### Crystals of space group Pmm2 that contain bromine: lattice parameter a and Young's modulus

The values in the table are computed ones: the lattice parameter a and Young's modulus of 7 crystals of space group Pmm2 that contain bromine, from PBE+D3(BJ) runs in VASP.

```
crystal     a (Å)  Young's modulus (GPa)
MgCdI2Br2    4.22                   15.1
ZnCdI2Br2    4.11                   18.0
SrHgPBr      4.54                   32.7
In2BrClO2    3.61                   51.0
Al2Se2BrCl   3.53                   56.8
Zr2BrN2Cl    3.57                   71.6
Ti2BrN2Cl    3.30                   83.7
```

- The Young's modulus and the lattice parameter a broadly run against each other here. Where the Young's modulus is higher, the lattice parameter a is mostly smaller.
- The tendency does not hold for SrHgPBr and MgCdI2Br2. The Young's modulus of SrHgPBr is higher, 32.7 GPa compared with 15.1 GPa, but its lattice parameter a, 4.54 Å, is larger than that of MgCdI2Br2, 4.22 Å.
- The largest lattice parameter a belongs to SrHgPBr (4.54 Å), the smallest lattice parameter a to Ti2BrN2Cl (3.30 Å).